**Density, lattice parameter a and Poisson's ratio of crystals of space group P4_2/nmc**

So we have 7 crystals of space group P4_2/nmc. For each, the table shows the density, lattice parameter a and Poisson's ratio, calculated with MACE-MPA-0+D3(BJ). The code was MACE 0.3.16.

```
crystal  density (g/cm³)  a (Å)  Poisson's ratio
CdI2               5.125   4.37             0.28
SiS2               2.508   3.36             0.27
SnS2               4.025   3.79             0.30
GeS2               3.443   3.48             0.27
HfO2              10.569   3.57             0.36
ZrO2               5.916   3.63             0.37
HgI2               6.209   4.44             0.34
```

Now compare the density with the Poisson's ratio. A higher density mostly comes with a higher Poisson's ratio. Here's an exception. The density of CdI2, 5.125 g/cm³, is higher than the 4.025 g/cm³ of SnS2. Even so, the Poisson's ratio of CdI2 is lower: 0.28, where SnS2 has 0.30. There are 3 crystals here that contain sulfur. On average their Poisson's ratio is 0.28, against 0.34 for the remaining ones.